**Computed defect formation energy and maximum shift of a host atom across point defects in crystals that contain indium**

This table summarizes defect formation energy and maximum shift of a host atom of 18 point defects in crystals that contain indium, as computed at the PBE level with Quantum ESPRESSO.

```json
[
  {"crystal": "In2SbAs", "crystal structure": "P3m1", "defect": "In-on-As antisite, cell of 36 atoms", "defect formation energy (eV)": 1.64, "max. shift of a host atom (Å)": 0.10},
  {"crystal": "AlIn2P3", "crystal structure": "P3m1", "defect": "Al vacancy, cell of 23 atoms", "defect formation energy (eV)": 4.49, "max. shift of a host atom (Å)": 0.34},
  {"crystal": "AlGaIn2As4", "crystal structure": "P-42m", "defect": "Al-on-In antisite, cell of 32 atoms", "defect formation energy (eV)": -0.49, "max. shift of a host atom (Å)": 0.14},
  {"crystal": "GaIn3N4", "crystal structure": "Pm", "defect": "Ga vacancy, cell of 31 atoms", "defect formation energy (eV)": 6.64, "max. shift of a host atom (Å)": 0.45},
  {"crystal": "GaInAsP", "crystal structure": "R3m", "defect": "As-on-In antisite, cell of 28 atoms", "defect formation energy (eV)": 1.69, "max. shift of a host atom (Å)": 0.08},
  {"crystal": "Ta6InSn", "crystal structure": "Pm-3", "defect": "In-on-Ta antisite, cell of 32 atoms", "defect formation energy (eV)": 0.41, "max. shift of a host atom (Å)": 0.10},
  {"crystal": "Al3InN4", "crystal structure": "P3m1", "defect": "Al-on-In antisite, cell of 32 atoms", "defect formation energy (eV)": -3.64, "max. shift of a host atom (Å)": 0.24},
  {"crystal": "Sc4InN5", "crystal structure": "C2/m", "defect": "O interstitial, cell of 31 atoms", "defect formation energy (eV)": 0.84, "max. shift of a host atom (Å)": 0.63},
  {"crystal": "InHF2", "crystal structure": "P4/mmm", "defect": "H interstitial, cell of 33 atoms", "defect formation energy (eV)": 2.33, "max. shift of a host atom (Å)": 0.03},
  {"crystal": "In5Bi", "crystal structure": "R-3m", "defect": "In-on-Bi antisite, cell of 24 atoms", "defect formation energy (eV)": 0.05, "max. shift of a host atom (Å)": 0.12},
  {"crystal": "Al3In2Sb4As", "crystal structure": "R3m", "defect": "Sb-on-Al antisite (site 2 of 3), cell of 30 atoms", "defect formation energy (eV)": 1.57, "max. shift of a host atom (Å)": 0.28},
  {"crystal": "AlGaIn2N4", "crystal structure": "P3m1", "defect": "In-on-Ga antisite, cell of 32 atoms", "defect formation energy (eV)": 1.09, "max. shift of a host atom (Å)": 0.13},
  {"crystal": "Mn2In2O7", "crystal structure": "Fd-3m", "defect": "Mn interstitial, cell of 45 atoms", "defect formation energy (eV)": 2.35, "max. shift of a host atom (Å)": 0.37},
  {"crystal": "LiIn", "crystal structure": "CsCl type", "defect": "Li-on-In antisite, cell of 32 atoms", "defect formation energy (eV)": 0.71, "max. shift of a host atom (Å)": 0.05},
  {"crystal": "In2CO", "crystal structure": "P3m1", "defect": "C vacancy, cell of 35 atoms", "defect formation energy (eV)": -1.60, "max. shift of a host atom (Å)": 0.27},
  {"crystal": "Ta6InPb", "crystal structure": "Pm-3", "defect": "In-on-Pb antisite, cell of 32 atoms", "defect formation energy (eV)": -0.59, "max. shift of a host atom (Å)": 0.03},
  {"crystal": "InAgO2", "crystal structure": "R-3m", "defect": "F interstitial, cell of 29 atoms", "defect formation energy (eV)": -1.09, "max. shift of a host atom (Å)": 0.34},
  {"crystal": "GaInS3", "crystal structure": "R32", "defect": "S interstitial, cell of 31 atoms", "defect formation energy (eV)": 1.38, "max. shift of a host atom (Å)": 0.75}
]
```

Nearly the same defect formation energy (2.33 eV, 2.35 eV) does not imply similar maximum shift of a host atom, as the H interstitial in InHF2 (0.03 Å) and the Mn interstitial in Mn2In2O7 (0.37 Å) show. Within this table, defect formation energy gives little indication of maximum shift of a host atom.